Crystals of space group P-6m2 that contain tin: Poisson's ratio, density, mean nearest-neighbour distance and Debye temperature

This table holds calculated Poisson's ratio, density, mean nearest-neighbour distance and Debye temperature for 12 crystals of space group P-6m2 that contain tin. The method is MACE-MPA-0, the program MACE 0.3.16.

```
crystal       Poisson's ratio  density (g/cm³)  mean nearest-neighbour distance (Å)  elastic Debye temperature (K)
InAu6Sn                  0.45             15.1                                2.921                          99.36
InAg6Sn                  0.36              9.5                                2.978                         179.30
Ni3Cu3Sn2                0.33              9.2                                2.602                         324.47
Ni3CuSn2                 0.41              9.2                                2.550                         233.00
Cu2SnBi                  0.35              9.2                                2.656                         184.72
InCu6Sn                  0.35              8.8                                2.637                         271.22
Mn3Fe3GeSn               0.27              8.4                                2.544                         340.55
In2Ni3Sn                 0.28              8.3                                2.640                         309.68
YMn6GeSn5                0.17              7.8                                2.738                         347.90
CdCu2Sn                  0.39              7.7                                2.621                         176.80
YMn6SiGe2Sn3             0.20              7.5                                2.641                         402.72
Na2CdSnO4                0.34              4.6                                2.129                         297.17
```

In most cases, the crystals with the higher Poisson's ratio have the lower Debye temperature. Compare Ni3CuSn2 with InAg6Sn: Poisson's ratio 0.41 against 0.36, Debye temperature 233.00 K against 179.30 K. The Poisson's ratio of Ni3CuSn2 is higher, and still its Debye temperature is higher. The calculations do not settle whether these crystals can be made, and some of them have never existed outside paper.